## Calculated electron affinity, mean nearest-neighbour distance and minimum direct gap for films with (0001) faces

This table gathers calculated electron affinity, mean nearest-neighbour distance and minimum direct gap for 12 films with (0001) faces. The calculations were done in VASP with PBE.

\begin{tabular}{lrrrrr}
\hline
crystal & crystal structure & film & electron affinity (eV) & mean nearest-neighbour distance (Å) & minimum direct gap (eV) \\
\hline
Na3P(0001) & P6\_3/mmc & 4.4 Å & 2.14 & 2.89 & 0.5 \\
SrCd2P2(0001) & P-3m1 & 14.6 Å & 3.49 & 2.73 & 0.7 \\
GaP(0001) & R-3m & 6.4 Å & 3.22 & 2.28 & 2.1 \\
MgO(0001) & P6\_3/mmc & 12.7 Å & 2.20 & 2.03 & 3.4 \\
Cu6Ag2SeO3(0001) & – & 12 Å, Se at the surface & 4.04 & 1.97 & 1.0 \\
ZnSnO3(0001) & R-3 & 4.8 Å & 4.32 & 1.95 & 2.4 \\
Al5In2N7(0001) & – & 15 Å, In at the surface & 2.25 & 1.93 & 0.5 \\
TiZnO3(0001) & R-3 & 14.1 Å & 3.23 & 1.91 & 3.1 \\
Ga2O3(0001) & R-3c & 9.1 Å & 4.23 & 1.90 & 2.7 \\
ScAl2GaO6(0001) & – & 9 Å, Sc at the surface & 1.29 & 1.89 & 2.6 \\
MgSiO3(0001) & R-3 & 4.6 Å & 1.29 & 1.82 & 3.4 \\
SiO2(0001) & P3\_121 & 9.2 Å & 4.77 & 1.60 & 3.6 \\
\hline
\end{tabular}

In this table the minimum direct gap and the electron affinity are not related in any clear way.